Here we compare 8 point defects in crystals that contain oxygen. For each, the table gives the distance to the site's neighbours, change in volume per atom and gap between filled and empty levels. These were calculated with BEEF-vdW, using VASP 6.6.1.

| crystal | crystal structure | defect | mean distance to neighbours (Å) | change in volume (%) | gap between filled and empty levels (eV) |
|---|---|---|---|---|---|
| Y2Si2O7 | C2/m | Sc-doped, cell of 33 atoms | 2.154 | -2.2 | 4.8 |
| LiTaO3 | R3c | 25% Ga | 2.007 | -0.3 | 0.1 |
| HfO2 | Pca2_1 | 25% Y | 2.316 | 5.5 | 0.0 |
| WO3 | P4/nmm | 25% Bi | 2.077 | 4.6 | 0.0 |
| TiO2 | I4_1/amd | Bi-doped, cell of 30 atoms | 2.196 | 5.2 | 0.2 |
| LaGaO3 | R-3c | Sn-doped, cell of 40 atoms | 2.135 | 3.5 | 0.0 |
| SnO2 | Pbcn | Br-doped, cell of 24 atoms | 2.558 | 8.7 | 0.0 |
| MgO | rock salt | Pt-doped, cell of 54 atoms | 2.273 | 1.6 | 1.1 |

Crystals with a larger gap between filled and empty levels mostly have a smaller change in volume per atom. This is a tendency, not a strict rule. Bi-doped TiO2 and Sn-doped LaGaO3 do not fit the tendency. Bi-doped TiO2 has a larger gap between filled and empty levels (0.2 eV, against 0.0 eV for Sn-doped LaGaO3). Its change in volume per atom is larger all the same (5.2 %, against 3.5 %).